Below are 13 point defects in crystals that contain tin. For each, substitution energy and density of states near the Fermi level were computed with PBE+D3(BJ) in GPAW.

| crystal | crystal structure | defect | substitution energy (eV) | DOS within 0.4 eV of the Fermi level (states/eV per atom) |
|---|---|---|---|---|
| Sn2Te2SeS | P3m1 | Sb-doped, cell of 24 atoms | 0.385 | 0.47 |
| Hf2SnTe6 | P-3m1 | In-doped, cell of 36 atoms | −0.032 | 0.35 |
| TiSnSe4 | P-3m1 | V-doped, +1% biaxial strain in the (0001) plane, cell of 24 atoms | 1.702 | 0.35 |
| ZrSnTe2S2 | P3m1 | La-doped, cell of 24 atoms | −0.421 | 0.34 |
| TaSnSe4 | P2/m | In-doped, cell of 24 atoms | 0.009 | 0.32 |
| NbSnS4 | P-3m1 | Te-doped, cell of 24 atoms | 0.979 | 0.31 |
| PtSnSe4 | P-3m1 | Bi-doped, cell of 24 atoms | 1.223 | 0.30 |
| TiSnSe2S2 | P2/m | Sb-doped, cell of 24 atoms | 0.396 | 0.29 |
| TiSn2Se5S | Cm | Bi-doped, cell of 27 atoms | 0.559 | 0.29 |
| ZrSnSe4 | P2/m | Sb-doped, cell of 24 atoms | 1.236 | 0.28 |
| Sn2TeS3 | P3m1 | I-doped, cell of 24 atoms | −0.880 | 0.26 |
| HfSnSe4 | P2/m | As-doped, cell of 24 atoms | 1.576 | 0.20 |
| HfSn3Se8 | P2/m | S-doped, cell of 24 atoms | −0.239 | 0.14 |

No crystal in the table exceeds Sb-doped Sn2Te2SeS in density of states near the Fermi level, at 0.47 states/eV per atom. None falls below S-doped HfSn3Se8, at 0.14 states/eV per atom. Density of states near the Fermi level and substitution energy show no clear relation in this table. The crystals that contain hafnium, 3 of them, have a mean density of states near the Fermi level of 0.23 states/eV per atom. For those that do not, it is 0.32 states/eV per atom.

The defects are neutral. Their energies are for atoms exchanged with the pure elements.